The table below lists the maximum atomic spin moment and gap between filled and empty levels of 6 point defects in crystals that contain vanadium, all calculated with PBE+U in SIESTA. The atomic positions and cell shapes used here were obtained earlier with PBE.

```
crystal	crystal structure	defect	max. spin moment of an atom (μB)	gap between filled and empty levels (eV)
BiVO4	I4_1/amd	V vacancy, cell of 35 atoms	0.28	0.000
NbVO5	Cm	Hf-doped, cell of 28 atoms	0.25	0.000
V2Zn3O8	Cmce	Al-doped, cell of 26 atoms	0.33	0.000
V2ZnO6	C2	Hf-doped, cell of 36 atoms	0.39	0.087
VCr2AlO6	R3	Sn-doped, cell of 40 atoms	3.06	0.376
Ti3VO8	Pm	Cl-doped, cell of 24 atoms	1.80	0.939
```

Crystals with a larger maximum atomic spin moment tend to have a larger gap between filled and empty levels as well, though this is a tendency and not a strict rule. Take Sn-doped VCr2AlO6 (maximum atomic spin moment 3.06 μB, gap between filled and empty levels 0.376 eV) and Cl-doped Ti3VO8 (maximum atomic spin moment 1.80 μB, gap between filled and empty levels 0.939 eV). The first has the larger maximum atomic spin moment, but its gap between filled and empty levels is smaller, which goes against the trend.